**The formation energy and density of crystals of space group Cmcm**

The table below lists the formation energy and density of 9 crystals of space group Cmcm, calculated with SevenNet-l3i5 in SevenNet 0.13.0.

| crystal | formation energy (eV/atom) | density (g/cm³) |
|---|---|---|
| Ti2Co2MoSi3 | -0.77 | 6.1 |
| Co4Pd | 0.01 | 9.4 |
| FeB | -0.42 | 6.9 |
| Hf3Ni2Si3 | -0.89 | 10.0 |
| InCuAu | -0.06 | 11.9 |
| HfNi | -0.54 | 12.2 |
| NiB | -0.26 | 7.2 |
| LaSi | -0.75 | 5.4 |
| TaSbSe5 | -0.04 | 3.7 |

For the crystals considered here, the formation energy and the density vary largely independently of each other. A mean density of 9.8 g/cm³ is found for the 3 crystals that contain nickel, compared with 7.2 g/cm³ for the rest of the table.